**Computed values for point defects in crystals that contain tin: defect formation energy, maximum shift of a host atom and outward shift of the neighbours**

Calculations with SevenNet-0, performed in SevenNet, provide the defect formation energy, maximum shift of a host atom and outward shift of the neighbours of 8 point defects in crystals that contain tin, which are shown in the table.

```
crystal     crystal structure                                                             defect  defect formation energy (eV)  max. shift of a host atom (Å)  mean outward shift of neighbours (Å)
Si8Ge5Sn                  R3m                  Ge-on-Si antisite (site 1 of 8), cell of 42 atoms                         -0.06                           0.05                                 0.046
SnPb2S3                 P-3m1                                       Sn vacancy, cell of 23 atoms                          1.00                           0.08                                 0.063
SiGeSn2                  P3m1                         Sn vacancy (site 3 of 4), cell of 31 atoms                          1.85                           0.76                                -0.373
SiGe4SnN8                C2/m                N vacancy (next to 3 Ge and 1 Si), cell of 27 atoms                          1.58                           0.30                                 0.055
Si2Ge3Sn                   Cm  Sn-on-Si antisite (next to 2 Ge, 1 Si and 1 Sn), cell of 36 atoms                          0.32                           0.19                                 0.177
Zn3Al2SnO8                 Cm                          O vacancy (site 8 of 8), cell of 27 atoms                          4.57                           0.32                                -0.114
Na2AuSn                 F-43m                                       Au vacancy, cell of 31 atoms                          1.28                           0.12                                -0.019
MgSn2Se2S               P-3m1                                       Mg vacancy, cell of 23 atoms                          2.08                           0.34                                 0.134
```

The maximum shift of a host atom and the defect formation energy tend to rise together: most crystals with a larger maximum shift of a host atom also have a higher defect formation energy. Not every pair follows this rule. With 0.76 Å against 0.32 Å, the Sn vacancy in SiGeSn2 has a larger maximum shift of a host atom than the O vacancy in Zn3Al2SnO8, but its defect formation energy is lower: 1.85 eV compared with 4.57 eV. The defects are neutral, and their energies refer to atoms exchanged with the pure elements.